## Table of mean nearest-neighbour distance and surface energy, films that contain oxygen

The table lists mean nearest-neighbour distance and surface energy for 8 films that contain oxygen. All values were calculated with rigid-ion Morse in LAMMPS 22 Jul 2025.

```json
[
  {"crystal": "TiGeO4(100)", "crystal structure": "Imm2", "film": "5.6 Å", "mean nearest-neighbour distance (Å)": 1.72, "surface energy (J/m²)": 0.303},
  {"crystal": "AlCuO2(11-20)", "crystal structure": "P6_3/mmc", "film": "5.8 Å", "mean nearest-neighbour distance (Å)": 1.79, "surface energy (J/m²)": 1.336},
  {"crystal": "ZrGeO4(001)", "crystal structure": "I4_1/a", "film": "8.0 Å", "mean nearest-neighbour distance (Å)": 1.81, "surface energy (J/m²)": 1.453},
  {"crystal": "TiSiO4(010)", "crystal structure": "Cmmm", "film": "6.4 Å", "mean nearest-neighbour distance (Å)": 1.77, "surface energy (J/m²)": 1.531},
  {"crystal": "TiSnO4(100)", "crystal structure": "I-4m2", "film": "7.8 Å", "mean nearest-neighbour distance (Å)": 1.91, "surface energy (J/m²)": 1.675},
  {"crystal": "MgSnO3(11-20)", "crystal structure": "R-3", "film": "10.7 Å", "mean nearest-neighbour distance (Å)": 1.99, "surface energy (J/m²)": 1.933},
  {"crystal": "GeO2(100)", "crystal structure": "rutile", "film": "8.9 Å", "mean nearest-neighbour distance (Å)": 1.82, "surface energy (J/m²)": 2.099},
  {"crystal": "SnO2(100)", "crystal structure": "rutile", "film": "11.9 Å", "mean nearest-neighbour distance (Å)": 2.01, "surface energy (J/m²)": 2.200}
]
```

Crystals with a larger mean nearest-neighbour distance mostly have a higher surface energy as well. AlCuO2(11-20) does not follow this. Its mean nearest-neighbour distance is larger than that of TiSiO4(010), 1.79 Å against 1.77 Å. Yet its surface energy is lower: 1.336 J/m² against 1.531 J/m².